This data set lists the formation energy and lattice parameter a of 13 crystals of space group Fm-3m that contain sulfur, all calculated with SevenNet-0 in SevenNet.

| crystal | formation energy (eV/atom) | a (Å) |
|---|---|---|
| NaPb2S6I | 0.251 | 9.98 |
| Ca2SbPS6 | −0.603 | 9.71 |
| K2TaNbS6 | −0.942 | 9.69 |
| La2VCuS6 | −1.189 | 9.22 |
| La2VFeS6 | −1.275 | 9.07 |
| La2ZrCuS6 | −1.295 | 9.59 |
| La2TiCuS6 | −1.320 | 9.34 |
| La2HfCuS6 | −1.338 | 9.57 |
| La2ZrFeS6 | −1.382 | 9.38 |
| La2TiFeS6 | −1.409 | 9.16 |
| La2HfFeS6 | −1.412 | 9.36 |
| LaYTi2S6 | −1.448 | 9.20 |
| Ca2MgSO6 | −2.120 | 7.47 |

Across the table, crystals with a higher formation energy tend to have a larger lattice parameter a as well, although the trend is not strict. An example that runs the other way is La2VFeS6, whose formation energy of −1.275 eV/atom is higher than the −1.412 eV/atom of La2HfFeS6, while its lattice parameter a, 9.07 Å, is smaller than the 9.36 Å found for La2HfFeS6. The lattice parameter a follows no single direction through the series La2TiFeS6 9.16 Å, La2ZrFeS6 9.38 Å, La2HfFeS6 9.36 Å, in which only one element changes, going down its group. These results do not establish that all of the crystals can be made. Some of them exist only on paper.